# A comparison of maximum shift of a host atom and gap between filled and empty levels among point defects in crystals that contain tellurium

This section collects the maximum shift of a host atom and gap between filled and empty levels of 7 point defects in crystals that contain tellurium. Every value was obtained from LDA calculations carried out in Quantum ESPRESSO.

```
crystal      crystal structure                                                                         defect  max. shift of a host atom (Å)  gap between filled and empty levels (eV)
MoTeSe                   P-3m1  Te-on-Se antisite, +1.2% biaxial strain in the (0001) plane, cell of 24 atoms                            0.1                                      0.16
SnTe                 rock salt                                                   Sn vacancy, cell of 31 atoms                            0.0                                      0.00
BaTe                 rock salt                                               H interstitial, cell of 33 atoms                            0.1                                      0.21
Cd4Te3Se                   R3m            Te vacancy, −3% biaxial strain in the (111) plane, cell of 31 atoms                            0.8                                      0.99
Sn6Te2SeS3                C2/m                               Se-on-S antisite (site 2 of 2), cell of 24 atoms                            0.1                                      0.00
Sn2Pb3TeSe4               I4mm                           Pb vacancy (next to 5 Se and 1 Te), cell of 29 atoms                            0.3                                      0.00
Cd6TeSe2S3                  Cm                                      S vacancy (site 1 of 3), cell of 35 atoms                            0.8                                      0.83
```

- In these crystals, a larger maximum shift of a host atom generally goes along with a larger gap between filled and empty levels.
- The trend does not hold for every pair. For the Pb vacancy in Sn2Pb3TeSe4 the maximum shift of a host atom is 0.3 Å, larger than the 0.1 Å of the Te-on-Se antisite in MoTeSe, but the gap between filled and empty levels of the Pb vacancy in Sn2Pb3TeSe4 is 0.00 eV, which is smaller than the 0.16 eV found for the Te-on-Se antisite in MoTeSe.
- Separating the table into the 3 crystals that contain tin and the rest gives mean values of the gap between filled and empty levels of 0.00 eV and 0.55 eV respectively.